**Table of densities for crystals of space group P4/mmm that contain tellurium**

Using VASP with PBE, I obtained densities for 20 crystals of space group P4/mmm that contain tellurium. These are listed in the table. The mean atomic mass is not a result of the calculations. It follows directly from the formula.

| crystal | mean atomic mass (u) | density (g/cm³) |
|---|---|---|
| Cd4TeO3 | 78 | 7.0 |
| Zn2BeTe3 | 87 | 4.9 |
| TiTe2 | 101 | 5.3 |
| MgCd2TeSe2 | 89 | 4.6 |
| NaTe2 | 93 | 4.6 |
| Mg3Te | 50 | 3.4 |
| SnTe3 | 125 | 6.3 |
| Na6P2Te | 36 | 2.1 |
| BBiTe3 | 121 | 6.6 |
| HoSbTe3 | 134 | 6.3 |
| ZnPtP2Te3 | 101 | 6.7 |
| PTe3 | 103 | 6.8 |
| Mg2ZnTeS2 | 51 | 3.7 |
| TeF3 | 46 | 3.4 |
| ZnCd3Te4 | 114 | 6.8 |
| Ca2Te2H5 | 38 | 3.3 |
| HgTe | 164 | 9.7 |
| Cd2Te | 117 | 6.4 |
| AlTe2 | 94 | 5.4 |
| YTe2F | 91 | 3.9 |

The largest value of density in this set, 9.7 g/cm³, is that of HgTe. The smallest, 2.1 g/cm³, is that of Na6P2Te. Sorting by density shows a tendency: the crystals with a higher density mostly have a higher mean atomic mass. Cd4TeO3 and TiTe2 are an exception. Cd4TeO3 has the higher density (7.0 g/cm³ against 5.3 g/cm³). Yet its mean atomic mass is lower, at 78 u against 101 u. Although the atoms of TiTe2 are heavier than those of Cd4TeO3, TiTe2 is the less dense of the two. This follows from the volume per atom, which is 31.9 Å³ for TiTe2 and 18.4 Å³ for Cd4TeO3. Since density is mean atomic mass over that volume, the extra room outweighs the extra mass.

PBE usually gives volumes slightly larger than measured ones, and so densities slightly too low. Whether every crystal listed here can actually be made is not settled by calculations of this kind. Some are known only on paper.